This table holds the mean nearest-neighbour distance and maximum atomic spin moment of 9 crystals of 5 elements. All values were computed in VASP 6.6.1 at the PBEsol level.

| crystal | mean nearest-neighbour distance (Å) | max. spin moment of an atom (μB) |
|---|---|---|
| MnFe2CoNi6Pd6 (I4mm) | 2.507 | 3.427 |
| ZrFePbBiO6 (Imm2) | 2.029 | 3.898 |
| SrLaTiFeO6 (F-43m) | 2.053 | 0.932 |
| ScMnFeBiO6 (R3) | 1.985 | 3.491 |
| Al6Co2Ni2CuPt (Pmm2) | 2.483 | 0.473 |
| Nb2Co2NiPtSi4 (C222) | 2.338 | 0.212 |
| TiTaNbVO8 (Pmm2) | 1.873 | 1.636 |
| HfTiNbVO8 (Cm) | 1.963 | 1.654 |
| Ca6Ti2ZnCoO12 (R32) | 2.066 | 2.457 |

Knowing the maximum atomic spin moment of a crystal in this set says little about its mean nearest-neighbour distance. The mean nearest-neighbour distance ranges from 1.873 Å for TiTaNbVO8 up to 2.507 Å for MnFe2CoNi6Pd6. MnFe2CoNi6Pd6 and ScMnFeBiO6 have nearly the same maximum atomic spin moment, 3.427 μB and 3.491 μB, yet their mean nearest-neighbour distances clearly differ: 2.507 Å and 1.985 Å.